The table below lists minimum direct gap, ionisation energy and electron affinity for 10 films that contain oxygen, calculated with PBE+D3(BJ) in CP2K 2026.2. Before these calculations, all structures were relaxed with PBE.

\begin{tabular}{lrrrrr}
\hline
crystal & crystal structure & film & minimum direct gap (eV) & ionisation energy (eV) & electron affinity (eV) \\
\hline
Cs2O(11-20) & R-3m & 12.8 Å & 0.60 & 2.026 & 1.5 \\
LaCuSO(100) & P4/nmm & 4.0 Å & 1.43 & 4.287 & 2.9 \\
Mg3ZnO4(010) & C2/m & 4.5 Å & 0.49 & 4.212 & 3.7 \\
CsLiTeO4(100) & I-4 & 12.1 Å & 2.71 & 6.606 & 3.9 \\
MgZn2O3(11-20) & P3m1 & 9.8 Å & 1.59 & 5.689 & 4.1 \\
NaSbO3(10-11) & R-3 & 18.0 Å & 1.65 & 6.299 & 4.7 \\
MgZn5O6(10-10) & P31m & 9.9 Å & 1.54 & 6.319 & 4.8 \\
AlGaO3(11-20) & R-3 & 4.9 Å & 1.94 & 6.855 & 4.9 \\
In2O3(0001) & R-3c & 9.8 Å & 1.32 & 6.486 & 5.2 \\
SnSiO4(100) & P2\_1 & 9.3 Å & 2.57 & 8.090 & 5.5 \\
\hline
\end{tabular}

Of all entries, SnSiO4(100) shows the highest ionisation energy (8.090 eV) and Cs2O(11-20) the lowest (2.026 eV). Crystals with a larger electron affinity tend to have a higher ionisation energy as well, though not in every case. For NaSbO3(10-11) and CsLiTeO4(100) the order is different: NaSbO3(10-11) has the larger electron affinity (4.7 eV versus 3.9 eV), while its ionisation energy (6.299 eV) is lower than that of CsLiTeO4(100) (6.606 eV).